# Table of maximum shift of a host atom and maximum gap near the Fermi level for point defects in crystals that contain indium

The table lists maximum shift of a host atom and maximum gap near the Fermi level for 12 point defects in crystals that contain indium. All values were calculated with PBEsol in the unnamed plane-wave code.

```json
[
  {"crystal": "Ba3In2SeO5", "crystal structure": "P4/mmm", "defect": "Ba vacancy (12-fold site), cell of 32 atoms", "max. shift of a host atom (Å)": 0.37, "max. gap near the Fermi level (eV)": 1.12},
  {"crystal": "AlInBAs3", "crystal structure": "Imm2", "defect": "Al-on-In antisite, cell of 30 atoms", "max. shift of a host atom (Å)": 0.16, "max. gap near the Fermi level (eV)": 0.31},
  {"crystal": "Sc3In2N5", "crystal structure": "Immm", "defect": "In-on-Sc antisite (site 2 of 2), cell of 30 atoms", "max. shift of a host atom (Å)": 0.08, "max. gap near the Fermi level (eV)": 1.31},
  {"crystal": "RbInS2", "crystal structure": "I4/mcm", "defect": "S vacancy, cell of 31 atoms", "max. shift of a host atom (Å)": 0.24, "max. gap near the Fermi level (eV)": 1.51},
  {"crystal": "ScGa2InO6", "crystal structure": "R3", "defect": "In vacancy, cell of 39 atoms", "max. shift of a host atom (Å)": 0.18, "max. gap near the Fermi level (eV)": 2.86},
  {"crystal": "GaInAsP", "crystal structure": "Pmm2", "defect": "As-on-P antisite, cell of 32 atoms", "max. shift of a host atom (Å)": 0.07, "max. gap near the Fermi level (eV)": 0.25},
  {"crystal": "InCuSiSe4", "crystal structure": "I-4", "defect": "Cu-on-In antisite, cell of 35 atoms", "max. shift of a host atom (Å)": 0.26, "max. gap near the Fermi level (eV)": 1.00},
  {"crystal": "ScInN2", "crystal structure": "Pmn2_1", "defect": "Sc vacancy, cell of 31 atoms", "max. shift of a host atom (Å)": 0.31, "max. gap near the Fermi level (eV)": 0.91},
  {"crystal": "AlGa3In2N6", "crystal structure": "P3m1", "defect": "N vacancy (site 1 of 6), cell of 47 atoms", "max. shift of a host atom (Å)": 0.29, "max. gap near the Fermi level (eV)": 0.71},
  {"crystal": "AlIn3S6", "crystal structure": "R3", "defect": "H interstitial, cell of 31 atoms", "max. shift of a host atom (Å)": 0.25, "max. gap near the Fermi level (eV)": 0.96},
  {"crystal": "AlIn3N4", "crystal structure": "P3m1", "defect": "N vacancy (site 1 of 4), cell of 31 atoms", "max. shift of a host atom (Å)": 0.17, "max. gap near the Fermi level (eV)": 0.81},
  {"crystal": "Sc2Ga5InN8", "crystal structure": "P-42m", "defect": "Sc-on-Ga antisite (site 2 of 2), cell of 32 atoms", "max. shift of a host atom (Å)": 0.09, "max. gap near the Fermi level (eV)": 2.04}
]
```

The maximum shift of a host atom does not follow the maximum gap near the Fermi level in any clear way.